# Effective hole mass and band gap of crystals that contain aluminium

Using SIESTA 5.4.2, the effective hole mass and band gap of the 7 crystals that contain aluminium collected in this table were computed with vdW-DF2. All crystal structures were relaxed beforehand with r2SCAN. Unlike the other columns, the mean atomic mass comes from the formula alone, not from the calculations.

| crystal | hole mass (mₑ) | mean atomic mass (u) | band gap (eV) |
|---|---|---|---|
| InAlN2 (Cm) | 0.46 | 42.45 | 1.5 |
| ScAl3N4 (Cm) | 2.86 | 22.74 | 3.7 |
| Al3InAs2P2 (Pm) | 0.28 | 50.94 | 1.8 |
| YSc3Al2N6 (Pmm2) | 0.40 | 30.15 | 0.6 |
| Al2SbAs (R3m) | 0.21 | 62.66 | 0.6 |
| Sc3Al2GaN6 (Pmm2) | 0.47 | 28.55 | 1.0 |
| Sc3Al2InN6 (Pmm2) | 0.47 | 32.31 | 1.1 |

There is a general tendency for the effective hole mass to be smaller where the mean atomic mass is higher. An exception is InAlN2: its mean atomic mass (42.45 u) is higher than that of YSc3Al2N6 (30.15 u), yet its effective hole mass, 0.46 mₑ, is larger than that of YSc3Al2N6 (0.40 mₑ). At the upper end of the range of effective hole mass lies ScAl3N4 with 2.86 mₑ, and at the lower end Al2SbAs with 0.21 mₑ.

Calculations of this kind do not show whether all of these crystals can be made, and some of them exist only on paper.